For 15 crystals of space group Amm2 that contain phosphorus we calculated mean nearest-neighbour distance and band gap with PBEsol, using Quantum ESPRESSO, and collected the results in the table.

\begin{tabular}{lrr}
\hline
crystal & mean nearest-neighbour distance (Å) & band gap (eV) \\
\hline
TaWMoP3 & 2.459 & 0.00 \\
ScBP2 & 2.038 & 0.00 \\
GaIn3As3P & 2.506 & 0.00 \\
Au4SiPbP4 & 2.337 & 0.00 \\
Al3GaSb3P & 2.522 & 0.00 \\
TaNb5P6 & 2.521 & 0.00 \\
Ga4PN3 & 2.011 & 0.00 \\
Mn3Ni2AgP3 & 2.253 & 0.00 \\
TiPN3 & 1.701 & 0.53 \\
Ga2In2AsP3 & 2.430 & 0.55 \\
ZrPN3 & 1.736 & 0.58 \\
HfPN3 & 1.732 & 0.78 \\
Al2In2As3P & 2.471 & 0.80 \\
Al4AsP3 & 2.378 & 1.19 \\
AlGa3P4 & 2.358 & 1.44 \\
\hline
\end{tabular}

For these crystals, the band gap and the mean nearest-neighbour distance show no evident connection. No crystal here exceeds the mean nearest-neighbour distance of Al3GaSb3P, which is 2.522 Å, and none falls below that of TiPN3, which is 1.701 Å. Replacing one element by its heavier group neighbours, as in TiPN3 1.701 Å, ZrPN3 1.736 Å, HfPN3 1.732 Å, moves the mean nearest-neighbour distance in both directions.

Calculations like these leave open whether every crystal can be made, and a few of them exist only on paper.